Table of change in volume per atom, distance to the site's neighbours and substitution energy: point defects in crystals that contain gallium

The following 7 point defects in crystals that contain gallium were calculated with PET-OMAD-S in UPET 0.3.1, and the table reports their change in volume per atom, distance to the site's neighbours and substitution energy.

| crystal | crystal structure | defect | change in volume (%) | mean distance to neighbours (Å) | substitution energy (eV) |
|---|---|---|---|---|---|
| AlGa5N6 | P3m1 | P-doped, cell of 48 atoms | 2.7 | 2.178 | 2.62 |
| Ga3AsPN | P3m1 | Se-doped, cell of 24 atoms | 0.7 | 2.463 | −0.67 |
| Ga2InP3 | Cm | As-doped, −3.6% biaxial strain in the (11-20) plane, cell of 24 atoms | 0.6 | 2.472 | 0.16 |
| GaIn3N4 | P-43m | Zn-doped, cell of 32 atoms | 0.4 | 2.048 | 1.88 |
| Al4Ga3As7 | R3m | Zn-doped, cell of 42 atoms | 0.0 | 2.437 | 0.63 |
| Ga4AsP3 | P-4m2 | Zn-doped, cell of 32 atoms | −0.2 | 2.374 | 0.65 |
| GaInSb2 | Cm | Hg-doped, cell of 24 atoms | −0.5 | 2.757 | 0.60 |

- In general, the substitution energy falls as the distance to the site's neighbours rises, though not in every case.
- One departure concerns Hg-doped GaInSb2 and Se-doped Ga3AsPN. The distance to the site's neighbours is 2.757 Å for Hg-doped GaInSb2 and 2.463 Å for Se-doped Ga3AsPN, while the substitution energy is 0.60 eV and −0.67 eV respectively, so the substitution energy of Hg-doped GaInSb2 is higher despite the larger distance to the site's neighbours.
- Of all entries, P-doped AlGa5N6 shows the highest substitution energy (2.62 eV). At the other end stands Se-doped Ga3AsPN, with −0.67 eV.
- The 3 crystals that contain phosphorus have a mean substitution energy of 0.05 eV, compared with 1.43 eV for the others.

All defects considered here are neutral. Their energies are given for atoms exchanged with the pure elements.